**Density and Poisson's ratio for crystals that contain tin**

The table lists 13 crystals that contain tin. For each, it gives the density and Poisson's ratio. The values were calculated with PBE+D3(BJ) in the unnamed code.

| crystal | structure | density (g/cm³) | Poisson's ratio |
|---|---|---|---|
| PtSnTe4 | P3m1 | 8.25 | 0.350 |
| ZnSnO2 | Pm | 5.43 | 0.340 |
| MgSnO2 | Pm | 4.28 | 0.280 |
| Ge3SnS8 | I-42m | 3.59 | 0.272 |
| SiGe2SnSe4S4 | Pm | 4.78 | 0.258 |
| ZnSn2O3 | P2_1/m | 5.60 | 0.256 |
| HfSnSeS3 | C2/m | 5.67 | 0.253 |
| GeSn2Se3S3 | P31m | 5.14 | 0.253 |
| HfSn3Se2S6 | C2/m | 5.27 | 0.245 |
| Hf3SnSe2S6 | C2/m | 6.10 | 0.244 |
| PtSnSe2S2 | C2/m | 6.59 | 0.242 |
| PtSnSe2S2 | P2/m | 6.86 | 0.236 |
| TiSnS4 | P-3m1 | 3.98 | 0.232 |

Knowing the density did not help to predict the Poisson's ratio here. The two were not clearly related. The mean Poisson's ratio was 0.248 for the 9 crystals that contain sulfur. It was 0.306 for all other crystals. The Poisson's ratio ranged from 0.232 for TiSnS4 to 0.350 for PtSnTe4.